# Mean nearest-neighbour distance and surface energy of films that contain nickel

Here we look at 7 films that contain nickel. Their mean nearest-neighbour distance and surface energy were calculated with PBEsol, using Quantum ESPRESSO, and are given in the table.

```
crystal            crystal structure    film  mean nearest-neighbour distance (Å)  surface energy (J/m²)
VNiSi(110)              half-Heusler   7.7 Å                                 2.29                   2.18
TiNiSi(001)                     Pnma  10.4 Å                                 2.37                   2.93
Fe2CoNi(001)                    Cmcm   8.1 Å                                 2.38                   2.36
Al5NiCuPt2(11-20)               P3m1   8.1 Å                                 2.43                   1.46
NiPtTe2(11-20)                   R3m   3.9 Å                                 2.49                   0.70
NiPd2RuGe2(001)                P-4m2   6.4 Å                                 2.53                   1.41
K4NiPt(11-20)                   R-3m  10.7 Å                                 3.15                   0.24
```

Most of the time, the crystals whose surface energy is higher are the ones whose mean nearest-neighbour distance is smaller. This does not hold for TiNiSi(001) and VNiSi(110), though: the surface energy of TiNiSi(001) is higher (2.93 J/m² compared with 2.18 J/m²), yet its mean nearest-neighbour distance is larger than that of VNiSi(110) (2.37 Å compared with 2.29 Å). Of all the crystals in the table, TiNiSi(001) has the highest surface energy (2.93 J/m²) and K4NiPt(11-20) the lowest (0.24 J/m²).